**Crystals that contain ruthenium: formation energy and maximum zone-centre phonon frequency without LO shift**

This table contains 14 crystals that contain ruthenium. Their formation energy and maximum zone-centre phonon frequency without LO shift were computed with MACE-MPA-0 in MACE 0.3.16.

| crystal | formation energy (eV/atom) | max. phonon at Γ, no LO shift (cm⁻¹) |
|---|---|---|
| La2TiRuO6 (P4/mmm) | -2.7580 | 663 |
| BaSrHfRuO6 (F-43m) | -2.7162 | 755 |
| Ca2TaRuO6 (I4/m) | -2.6041 | 787 |
| Ba3Ru2SnO9 (P-3m1) | -1.9883 | 632 |
| Ca2RuBiO6 (Fm-3m) | -1.7543 | 676 |
| Ti2Ru2AsP (P-6) | -0.8684 | 361 |
| PtIrRu2Si4 (Pm) | -0.6796 | 403 |
| Ta3RuC2 (P6_3/mmc) | -0.4986 | 548 |
| CoNiRuSi6 (Imm2) | -0.3984 | 372 |
| Ni3RuSi8 (R-3m) | -0.3548 | 338 |
| TiAl2Ru2W (Imm2) | -0.2907 | 433 |
| Pt5Rh2Ru7 (P3m1) | 0.0129 | 254 |
| CoRu7 (P-6m2) | 0.0453 | 247 |
| CuAgRhRu (F-43m) | 0.5552 | 201 |

The highest maximum zone-centre phonon frequency without LO shift in the table is found for Ca2TaRuO6 (787 cm⁻¹), the lowest for CuAgRhRu (201 cm⁻¹). A higher formation energy is in general accompanied by a lower maximum zone-centre phonon frequency without LO shift. An exception is formed by TiAl2Ru2W and Ti2Ru2AsP: TiAl2Ru2W has the higher formation energy (-0.2907 eV/atom against -0.8684 eV/atom), yet its maximum zone-centre phonon frequency without LO shift is higher (433 cm⁻¹ against 361 cm⁻¹). The mean maximum zone-centre phonon frequency without LO shift is 703 cm⁻¹ among the 5 crystals that contain oxygen and 351 cm⁻¹ among the others.